Here we give calculated Fermi velocity, maximum atomic spin moment and density of states near the Fermi level for 10 crystals of three elements. All values come from PBE runs in FLEUR. All crystal structures used here come from an earlier relaxation with PBEsol.

```
crystal  structure  mean Fermi velocity (×10⁵ m/s)  max. spin moment of an atom (μB)  DOS within 0.2 eV of the Fermi level (states/eV per atom)
MnCo2Pt       Pmmm                            2.24                               1.6                                                      1.548
CoNi2Ru      P-6m2                            2.52                               1.8                                                      1.362
Co2NiRh       R-3m                            2.94                               1.8                                                      1.308
CoNi2Cu      P-6m2                            2.91                               1.7                                                      1.143
Fe2CoNi     I4/mmm                            2.82                               2.6                                                      1.057
FeNi2Pt       Pmmm                            2.75                               2.9                                                      1.034
Co2NiPt       C2/m                            3.05                               1.8                                                      1.026
CoNi2Cu       C2/m                            2.68                               1.7                                                      1.026
ScVAs2        R-3m                            2.04                               1.5                                                      0.952
MnCrTe2      P-3m1                            3.19                               3.6                                                      0.600
```

Crystals with a higher Fermi velocity tend to have a larger maximum atomic spin moment as well. Co2NiRh runs against this trend: its Fermi velocity is higher than that of FeNi2Pt (2.94 ×10⁵ m/s against 2.75 ×10⁵ m/s), yet its maximum atomic spin moment, at 1.8 μB, is smaller than the 2.9 μB of FeNi2Pt. Here too the tendency fails, for CoNi2Cu (P-6m2) and CoNi2Ru. CoNi2Cu (P-6m2) has the higher Fermi velocity (2.91 ×10⁵ m/s against 2.52 ×10⁵ m/s), and still its maximum atomic spin moment is smaller (1.7 μB against 1.8 μB for CoNi2Ru). For the 7 crystals that contain cobalt, the mean maximum atomic spin moment is 1.9 μB, compared with 2.7 μB for all other entries. In this set, the maximum atomic spin moment is largest for MnCrTe2 (3.6 μB) and smallest for ScVAs2 (1.5 μB).